Calculated formation energy and transverse speed of sound of crystals of three elements

For 13 crystals of three elements, we calculated the formation energy and transverse speed of sound with MACE-MPA-0, using MACE, and the results are collected in the table below.

| crystal | formation energy (eV/atom) | transverse speed of sound (km/s) |
|---|---|---|
| GaAlN2 (P3m1) | −0.99 | 4.776 |
| AlGa5N6 (Cm) | −0.69 | 4.303 |
| SrZrO3 (Pnma) | −3.41 | 3.943 |
| LiCuH2 (P4/mmm) | −0.17 | 3.320 |
| Ti3NbO8 (Pmm2) | −3.05 | 3.015 |
| Ta2NbN3 (Imm2) | −1.02 | 2.913 |
| TiFeP (half-Heusler) | −0.66 | 2.798 |
| Hf2SN (Pmm2) | −1.31 | 2.761 |
| AlGa2As3 (Cc) | −0.40 | 2.680 |
| Mg4Se3S5 (P1) | −0.78 | 2.325 |
| Pd5PtSi3 (Amm2) | −0.70 | 2.221 |
| Ca2MgSe3 (Cc) | −1.59 | 1.544 |
| GaIn10Sn (C2) | 0.02 | 0.576 |

Among these crystals, GaIn10Sn has the highest formation energy at 0.02 eV/atom, while SrZrO3 has the lowest at −3.41 eV/atom. Across these crystals, knowing the formation energy says little about the transverse speed of sound.

Averaged over the 4 crystals that contain gallium, the formation energy is −0.52 eV/atom, compared with −1.41 eV/atom for the remaining ones. AlGa5N6 and Pd5PtSi3 have nearly the same formation energy (−0.69 eV/atom and −0.70 eV/atom), but their transverse speed of sound differs clearly, at 4.303 km/s and 2.221 km/s.